Each row holds one of 14 crystals of space group P4/mmm, together with its maximum zone-centre phonon frequency without LO shift, bulk modulus and elastic constant C44. The values come from PET-OMAD-S calculations run in UPET 0.3.1.

```
crystal	max. phonon at Γ, no LO shift (cm⁻¹)	bulk modulus (GPa)	C44 (GPa)
Ba2NbInO6	716.6	141.69	70.83
TiTaAl5Mo	334.2	126.86	87.20
BeHgS2	350.8	92.31	38.75
NbAlRh2	329.6	204.47	111.93
Hf3TiN4	643.6	247.96	114.85
ZnNiAu2	200.6	159.46	71.42
SbSe3	112.4	74.52	11.57
K2NiCl4	364.7	13.54	6.32
CuAg	209.0	130.93	68.45
Ti2Al2RhRu3	387.9	200.51	93.38
HfNbCN	594.0	264.18	120.18
MgPd	253.5	98.69	65.43
PtPbTeSe	172.6	83.21	6.99
Li2AlPb	342.6	35.28	31.13
```

A higher elastic constant C44 usually goes with a higher bulk modulus in this table, with some exceptions. Not every pair follows this. TiTaAl5Mo has a higher elastic constant C44 than Ba2NbInO6, 87.20 GPa against 70.83 GPa, yet its bulk modulus is lower: 126.86 GPa against 141.69 GPa. Li2AlPb and PtPbTeSe form a further exception. The elastic constant C44 of Li2AlPb, 31.13 GPa, is higher than the 6.99 GPa of PtPbTeSe, whereas the bulk modulus of Li2AlPb, 35.28 GPa, is lower than the 83.21 GPa of PtPbTeSe. For the crystals that contain niobium, 3 in number, the mean bulk modulus is 203.45 GPa. The rest come to 114.84 GPa.